Crystals of space group Amm2: volume per atom and shear modulus

Below are the volume per atom and shear modulus of 12 crystals of space group Amm2. They were calculated with UPET 0.3.1, using PET-MAD-S 1.6.

<table>
<tr><th>crystal</th><th>volume per atom (Å³)</th><th>shear modulus (GPa)</th></tr>
<tr><td>W2Si3Ge</td><td>13.761</td><td>163.6</td></tr>
<tr><td>ZrTi2VSi8</td><td>14.415</td><td>97.3</td></tr>
<tr><td>ZrTi2TaSi8</td><td>14.848</td><td>94.9</td></tr>
<tr><td>ZrTi2NbSi8</td><td>14.909</td><td>91.8</td></tr>
<tr><td>HfNbSi4</td><td>15.425</td><td>87.9</td></tr>
<tr><td>TiPN3</td><td>12.890</td><td>77.8</td></tr>
<tr><td>TiTaAl2</td><td>16.303</td><td>44.5</td></tr>
<tr><td>Ga4As3P</td><td>22.157</td><td>42.3</td></tr>
<tr><td>Th3Al2GaRh3</td><td>20.530</td><td>39.2</td></tr>
<tr><td>GaIn3Sb3As</td><td>31.732</td><td>22.6</td></tr>
<tr><td>GaIn3Sb3N</td><td>27.767</td><td>22.4</td></tr>
<tr><td>Na4Ag2SbAs</td><td>24.447</td><td>15.9</td></tr>
</table>

As a tendency, the shear modulus was lower for crystals with a larger volume per atom. One exception was ZrTi2TaSi8: its volume per atom was larger than that of TiPN3 (14.848 Å³ against 12.890 Å³), yet its shear modulus was higher (94.9 GPa against 77.8 GPa). Of the entries, 5 contain silicon. Their mean shear modulus was 107.1 GPa, compared with 37.8 GPa for the others.